For 12 sheets that contain selenium, the table shows the minimum direct gap and mean nearest-neighbour distance. These were obtained from r2SCAN+D3(BJ) calculations in VASP 6.6.1.

<table>
<tr><th>crystal</th><th>form</th><th>minimum direct gap (eV)</th><th>mean nearest-neighbour distance (Å)</th></tr>
<tr><td>Pt2Sn2SeS7</td><td>single layer</td><td>2.188</td><td>2.451</td></tr>
<tr><td>Pt4SeS7</td><td>single layer</td><td>2.116</td><td>2.393</td></tr>
<tr><td>GaSe</td><td>turned 180°, Se over Ga</td><td>2.102</td><td>2.444</td></tr>
<tr><td>Mo2SeS3</td><td>single layer</td><td>1.744</td><td>2.420</td></tr>
<tr><td>GaTlTeSe</td><td>single layer</td><td>1.647</td><td>2.657</td></tr>
<tr><td>WSe2</td><td>4 layers</td><td>1.627</td><td>2.531</td></tr>
<tr><td>Ga2TeSe</td><td>turned 180°, Te over a hollow</td><td>1.385</td><td>2.497</td></tr>
<tr><td>SnSe2</td><td>3 layers</td><td>1.296</td><td>2.709</td></tr>
<tr><td>As2Se3</td><td>2 layers</td><td>0.965</td><td>2.477</td></tr>
<tr><td>HfTeSe</td><td>turned 180°, Se over Hf</td><td>0.954</td><td>2.736</td></tr>
<tr><td>Sb2TeSe2</td><td>parallel, Se over Te</td><td>0.746</td><td>2.871</td></tr>
<tr><td>HgPbSe2</td><td>single layer</td><td>0.628</td><td>2.703</td></tr>
</table>

Of all crystals in the table, Pt2Sn2SeS7 has the largest minimum direct gap, at 2.188 eV. The smallest minimum direct gap belongs to HgPbSe2, at 0.628 eV. As a tendency, the minimum direct gap is smaller in crystals whose mean nearest-neighbour distance is larger. This does not hold for every pair. GaTlTeSe does not fit the pattern when set beside As2Se3. Its mean nearest-neighbour distance is larger (2.657 Å against 2.477 Å). Its minimum direct gap is larger (1.647 eV against 0.965 eV). Pt2Sn2SeS7 and Mo2SeS3 also depart from the trend. With 2.451 Å, Pt2Sn2SeS7 has a larger mean nearest-neighbour distance than Mo2SeS3, which has 2.420 Å. The minimum direct gap of Pt2Sn2SeS7 (2.188 eV) is still larger than the minimum direct gap of Mo2SeS3 (1.744 eV). Compare SnSe2 with HgPbSe2. Their values of mean nearest-neighbour distance are close, at 2.709 Å and 2.703 Å. Their values of minimum direct gap are not: 1.296 eV and 0.628 eV.